## Crystals of the Cu3Au type, calculated density, Fermi velocity and lattice parameter a

The table lists density, Fermi velocity and lattice parameter a for 10 crystals of the Cu3Au type, calculated with PW91 in SIESTA. The mean atomic mass is not calculated but follows from the formula.

| crystal | density (g/cm³) | mean atomic mass (u) | mean Fermi velocity (×10⁵ m/s) | a (Å) |
|---|---|---|---|---|
| LuAl3 | 5.789 | 63.98 | 7.4 | 4.1871 |
| NbRh3 | 11.253 | 100.41 | 5.0 | 3.8988 |
| ZrIr3 | 17.578 | 166.97 | 5.0 | 3.9810 |
| MnPt3 | 17.448 | 160.04 | 4.2 | 3.9349 |
| TiZn3 | 6.806 | 61.00 | 3.6 | 3.9047 |
| MnPd3 | 10.261 | 93.55 | 3.5 | 3.9269 |
| MnNi3 | 8.467 | 57.75 | 2.9 | 3.5649 |
| TaCo3 | 12.422 | 89.44 | 2.5 | 3.6298 |
| TiPd3 | 10.101 | 91.78 | 2.4 | 3.9226 |
| Ni3Si | 7.866 | 51.04 | 1.6 | 3.5061 |

Crystals with a higher Fermi velocity mostly have a larger lattice parameter a. NbRh3 is an exception: its Fermi velocity is higher than that of MnPd3 (5.0 ×10⁵ m/s against 3.5 ×10⁵ m/s), yet its lattice parameter a is smaller (3.8988 Å against 3.9269 Å). The highest Fermi velocity belongs to LuAl3, at 7.4 ×10⁵ m/s. The lowest Fermi velocity belongs to Ni3Si, at 1.6 ×10⁵ m/s.